### Density of states near the Fermi level, mean nearest-neighbour distance and density for crystals of space group Immm, as calculated

For 10 crystals of space group Immm, the table gives the density of states near the Fermi level, mean nearest-neighbour distance and density. These are calculated values, obtained with r2SCAN in VASP.

| crystal | DOS within 0.2 eV of the Fermi level (states/eV per atom) | mean nearest-neighbour distance (Å) | density (g/cm³) |
|---|---|---|---|
| LiSi | 0.2 | 2.388 | 1.52 |
| Sr2PdS3 | 0.3 | 2.573 | 4.35 |
| V3B4 | 0.4 | 1.952 | 5.50 |
| Sr3Ni2O5 | 0.2 | 2.100 | 5.60 |
| Ga4Te3S3 | 0.4 | 2.629 | 5.64 |
| ZrNb2CN2 | 0.3 | 2.212 | 7.67 |
| ZrNb2N3 | 0.3 | 2.205 | 7.87 |
| VW2Si6 | 0.3 | 2.563 | 8.24 |
| Hf3GaN2 | 0.3 | 2.259 | 12.35 |
| Hf3CN2 | 0.2 | 2.265 | 13.49 |

The mean nearest-neighbour distance is largest for Ga4Te3S3, at 2.629 Å, and smallest for V3B4, at 1.952 Å. For these crystals, the mean nearest-neighbour distance does not rise or fall in any regular way with the density of states near the Fermi level.